All the values in the table below come from calculations, not measurements: RPBE in SIESTA 5.4.2 was used to work out the maximum atomic spin moment and density of states near the Fermi level of 9 films that contain manganese. Note for beginners: the structures were not relaxed with the same method. That step was done beforehand with PBEsol.

\begin{tabular}{lrrrr}
\hline
crystal & crystal structure & film & max. spin moment of an atom (μB) & DOS within 0.2 eV of the Fermi level (states/eV per atom) \\
\hline
MnNi2Sn(110) & Heusler & 8.4 Å & 3.9 & 0.6 \\
MnInNi2(110) & Heusler & 8.4 Å & 4.0 & 0.7 \\
Mn2CdSi(110) & P4/mmm & 3.9 Å & 3.2 & 0.7 \\
MnFePdSi(110) & F-43m & 4.1 Å & 3.9 & 0.8 \\
Mn2FeSn(100) & Ama2 & 6.3 Å & 3.6 & 0.9 \\
Mn3Sn(0001) & P6\_3/mmc & 8.5 Å & 3.0 & 1.0 \\
Mn2Sb(100) & P4/nmm & 9.7 Å & 3.8 & 1.0 \\
Mn2Fe2Co(100) & C2/m & 11.5 Å & 3.3 & 1.1 \\
Mn2Fe3(001) & Fmmm & 9.9 Å & 2.4 & 1.3 \\
\hline
\end{tabular}

The density of states near the Fermi level and the maximum atomic spin moment tend to move in opposite directions in this table, although not without exception. Compare Mn2Sb(100) with Mn2CdSi(110). Although Mn2Sb(100) has the higher density of states near the Fermi level of the two (1.0 states/eV per atom and 0.7 states/eV per atom), its maximum atomic spin moment of 3.8 μB is larger than the 3.2 μB of Mn2CdSi(110). Of the crystals in the table, MnInNi2(110) has the largest maximum atomic spin moment, at 4.0 μB, and Mn2Fe3(001) has the smallest, at 2.4 μB.